The lattice parameter c and mean nearest-neighbour distance tabulated here were calculated for 6 crystals of space group I4/mcm that contain fluorine. The calculations used PBE and were run in VASP.

```
crystal	c (Å)	mean nearest-neighbour distance (Å)
BaPdF4	11.0177	2.12
CsAgF3	8.7726	2.34
CrCdF4	10.6676	2.05
KAgF3	8.7627	2.36
KHF2	6.9074	1.57
RbAgF3	8.8003	2.35
```

No clear relationship between the lattice parameter c and the mean nearest-neighbour distance emerges from this table.